### Maximum shift of a host atom and outward shift of the neighbours in a set of aluminium vacancies in crystals that contain copper

The table lists 11 aluminium vacancies in crystals that contain copper with their maximum shift of a host atom and outward shift of the neighbours, calculated with EAM in LAMMPS.

```
crystal   crystal structure                                                 defect  max. shift of a host atom (Å)  mean outward shift of neighbours (Å)
Al7Cu                  C2/m             Al vacancy (site 4 of 4), cell of 31 atoms                          0.106                                -0.056
AlCuAg                 P3m1                           Al vacancy, cell of 26 atoms                          0.058                                -0.044
Al2Cu                 P-3m1                           Al vacancy, cell of 26 atoms                          0.051                                -0.041
Al9CuAg2             P4/mmm             Al vacancy (site 3 of 4), cell of 23 atoms                          0.157                                -0.057
AlCu                   C2/m   Al vacancy (next to 3 Al and 8 Cu), cell of 29 atoms                          0.652                                -0.149
TaAl10Cu                R-3   Al vacancy (next to 9 Al and 3 Cu), cell of 35 atoms                          0.151                                -0.064
Al5Cu                  Cmmm             Al vacancy (site 3 of 3), cell of 35 atoms                          0.171                                -0.057
Al4Cu                  Immm  Al vacancy (next to 11 Al and 1 Cu), cell of 34 atoms                          0.093                                -0.054
Al3Cu2                 Immm   Al vacancy (next to 7 Al and 5 Cu), cell of 34 atoms                          0.139                                -0.042
AlCu3                P4/mmm                           Al vacancy, cell of 31 atoms                          0.052                                -0.047
Al3Cu                 P-3m1           Al vacancy (next to 12 Al), cell of 35 atoms                          0.057                                -0.036
```

Crystals with a larger maximum shift of a host atom mostly have a smaller outward shift of the neighbours. The Al vacancy in Al3Cu2 and the Al vacancy in Al4Cu go against this tendency: the Al vacancy in Al3Cu2 has the larger maximum shift of a host atom (0.139 Å against 0.093 Å), yet its outward shift of the neighbours, -0.042 Å, is larger than that of the Al vacancy in Al4Cu, -0.054 Å. The Al vacancy in AlCu has the largest maximum shift of a host atom in the table, 0.652 Å, and the Al vacancy in Al2Cu the smallest, 0.051 Å.